### Point defects in crystals that contain cobalt: calculated density of states near the Fermi level, change in volume per atom and distance to the site's neighbours

This table holds calculated values, not measured ones: the density of states near the Fermi level, change in volume per atom and distance to the site's neighbours of 10 point defects in crystals that contain cobalt, obtained with PBEsol in the unnamed plane-wave code.

```
crystal,crystal structure,defect,DOS within 0.4 eV of the Fermi level (states/eV per atom),change in volume (%),mean distance to neighbours (Å)
TiCoMo,Ima2,"Zn-doped, cell of 24 atoms",1.07,1.173,2.546
CoNiSi2,Pmn2_1,"6.25% Sb, −1.5% biaxial strain in the (100) plane",0.31,2.329,2.524
ScZr3Co8,R3m,"Ti-doped, cell of 48 atoms",1.26,-0.461,2.807
CoSi2,fluorite,12.5% Cd,0.47,6.250,2.483
CoRu,P3m1,25% Fe,1.13,-0.324,2.554
Co3NiSi8,Cmmm,12.5% Ge,0.28,1.847,2.345
CoCuAg,P3m1,"Mn-doped, cell of 27 atoms",0.78,0.925,2.677
Co,fcc,"Re-doped, cell of 27 atoms",1.23,0.931,2.480
NbAlCo2,Heusler,"Ir-doped, cell of 32 atoms",0.57,1.290,2.616
Co3Mo,P6_3/mmc,16.7% W,0.89,0.115,2.518
```

On the whole, the change in volume per atom is smaller where the density of states near the Fermi level is higher, though not in every case. Compare Zn-doped TiCoMo with Mn-doped CoCuAg. Although Zn-doped TiCoMo has the higher density of states near the Fermi level, 1.07 states/eV per atom against 0.78 states/eV per atom, its change in volume per atom of 1.173 % is larger than that of Mn-doped CoCuAg, 0.925 %.